We calculate the effective hole mass, mean nearest-neighbour distance, effective electron mass and minimum direct gap of 11 crystals of space group P3m1 with r2SCAN+D3(BJ), using GPAW, and collect the values in the table below.

| crystal | hole mass (mₑ) | mean nearest-neighbour distance (Å) | electron mass (mₑ) | minimum direct gap (eV) |
|---|---|---|---|---|
| Mo2Se3S | 0.872 | 2.485 | 0.71 | 1.19 |
| Al2TeSe | 0.428 | 2.546 | 0.66 | 1.90 |
| Al2Ga6TeSe7 | 0.283 | 2.464 | 0.46 | 1.10 |
| Sn2SeS3 | 0.518 | 2.596 | 0.37 | 1.49 |
| SrGaSiH | 0.815 | 2.110 | 0.28 | 1.50 |
| Zn2CdS3 | 0.459 | 2.346 | 0.18 | 2.01 |
| Ga4TeSe2S | 0.275 | 2.452 | 0.18 | 0.88 |
| GaTlS2 | 0.269 | 2.467 | 0.14 | 0.80 |
| Ga7InSe8 | 0.318 | 2.470 | 0.14 | 1.28 |
| BeCd2Se3 | 0.319 | 2.430 | 0.14 | 1.49 |
| Ga6In2Te3Se5 | 0.285 | 2.530 | 0.13 | 0.88 |

Of all entries, Zn2CdS3 reaches the largest minimum direct gap (2.01 eV), while GaTlS2 shows the smallest (0.80 eV). Where the effective hole mass is larger, the minimum direct gap is mostly larger too. The tendency does not hold between Mo2Se3S and Al2TeSe: the effective hole mass is 0.872 mₑ for Mo2Se3S and 0.428 mₑ for Al2TeSe, but the minimum direct gap is 1.19 eV for Mo2Se3S and 1.90 eV for Al2TeSe, so Mo2Se3S has the smaller minimum direct gap. Likewise, SrGaSiH reaches a larger effective hole mass than Zn2CdS3, 0.815 mₑ compared with 0.459 mₑ, while its minimum direct gap is smaller, with 1.50 eV for SrGaSiH and 2.01 eV for Zn2CdS3. Averaged over the 6 crystals that contain gallium, the minimum direct gap is 1.07 eV, compared with 1.62 eV for the rest. Whether each of these crystals can actually be made lies outside what such calculations show, and some exist only on paper.